# Results for crystals of space group Fm-3m: minimum direct gaps

We computed the minimum direct gaps of 14 crystals of space group Fm-3m at the PBE0 level in VASP 6.6.1, and the table gathers the values. All structures were taken from an earlier relaxation with PBEsol. Unlike the calculated values, the mean atomic mass comes from the formula rather than from the calculations.

| crystal | minimum direct gap (eV) | mean atomic mass (u) |
|---|---|---|
| Li3Sb | 3.9 | 35.65 |
| Sr2VInO6 | 3.9 | 43.70 |
| K2SnCl6 | 4.5 | 45.51 |
| Rb2TaNbO6 | 3.7 | 54.08 |
| Cs2RbInF6 | 8.7 | 58.01 |
| Cs2TaNbO6 | 3.4 | 63.57 |
| Ba2ZrHfO6 | 5.6 | 64.04 |
| SrHf2CdO6 | 1.9 | 65.30 |
| TiSnPb2O6 | 4.9 | 67.70 |
| BaSrHf2O6 | 6.0 | 67.79 |
| Cs2InAgCl6 | 3.0 | 70.12 |
| LuNbPb2O6 | 4.5 | 77.83 |
| RbNa2BiI6 | 4.1 | 110.18 |
| RbK2BiI6 | 4.3 | 113.40 |

The minimum direct gap and the mean atomic mass vary largely independently of each other across the table. At the top end of the minimum direct gap values sits Cs2RbInF6 with 8.7 eV. At the bottom end is SrHf2CdO6 with 1.9 eV.